Longitudinal speed of sound and Poisson's ratio across crystals that contain oxygen

Let's look at 8 crystals that contain oxygen. We use UPET with PET-OMat-S to calculate their longitudinal speed of sound and Poisson's ratio, and the table sums them up.

<table>
<tr><th>crystal</th><th>structure</th><th>longitudinal speed of sound (km/s)</th><th>Poisson's ratio</th></tr>
<tr><td>CaV4CuO12</td><td>P-1</td><td>4.587</td><td>0.2093</td></tr>
<tr><td>Al2O3</td><td>Fdd2</td><td>9.340</td><td>0.2545</td></tr>
<tr><td>V3CrO8</td><td>C2/m</td><td>8.778</td><td>0.2857</td></tr>
<tr><td>MoSn3O8</td><td>Immm</td><td>6.573</td><td>0.3307</td></tr>
<tr><td>Ta3WO8</td><td>Pmmm</td><td>5.809</td><td>0.3401</td></tr>
<tr><td>GaIn2Cu3O6</td><td>C2/m</td><td>5.530</td><td>0.3418</td></tr>
<tr><td>SiGeO4</td><td>F-43m</td><td>8.739</td><td>0.3542</td></tr>
<tr><td>ZnCdO2</td><td>P-4m2</td><td>4.967</td><td>0.3731</td></tr>
</table>

The longitudinal speed of sound runs from 4.587 km/s for CaV4CuO12 up to 9.340 km/s for Al2O3. We find no clear link between longitudinal speed of sound and Poisson's ratio across this table. Compare V3CrO8 and SiGeO4. Their longitudinal speed of sound is nearly equal (8.778 km/s and 8.739 km/s), while their Poisson's ratio is clearly apart (0.2857 and 0.3542).